PySCF 2.15.1 calculations with LDA provided the band gaps of the 9 crystals that contain antimony in the table. These calculations used structures relaxed in advance with rVV10. The mean atomic mass given in the table derives from the formula alone. It cannot be inferred from these calculations that all of the crystals are obtainable in practice, and some have so far been proposed only theoretically.

\begin{tabular}{lrr}
\hline
crystal & mean atomic mass (u) & band gap (eV) \\
\hline
Sb2Se3 (Pnma) & 96 & 0.7 \\
ScGeSb3S7 (P3m1) & 59 & 0.6 \\
ScGe2SbSe5 (P3m1) & 79 & 0.6 \\
InGeSb3S7 (P3m1) & 65 & 0.5 \\
ScGe2SbTe5 (P3m1) & 106 & 0.4 \\
GeBiSb3S7 (P3m1) & 73 & 0.3 \\
GeBiSb3Te7 (P3m1) & 128 & 0.2 \\
SnSb2Te4 (R-3m) & 125 & 0.0 \\
GaGe2SbTe5 (P3m1) & 108 & 0.0 \\
\hline
\end{tabular}

Averaged over the 4 crystals that contain tellurium, the band gap is 0.2 eV. Over the other crystals it is 0.5 eV. In general, the mean atomic mass is lower where the band gap is larger. Sb2Se3 and InGeSb3S7 are one exception. Sb2Se3 has the larger band gap of the two, 0.7 eV compared with 0.5 eV, while its mean atomic mass, 96 u, is higher than that of InGeSb3S7, 65 u.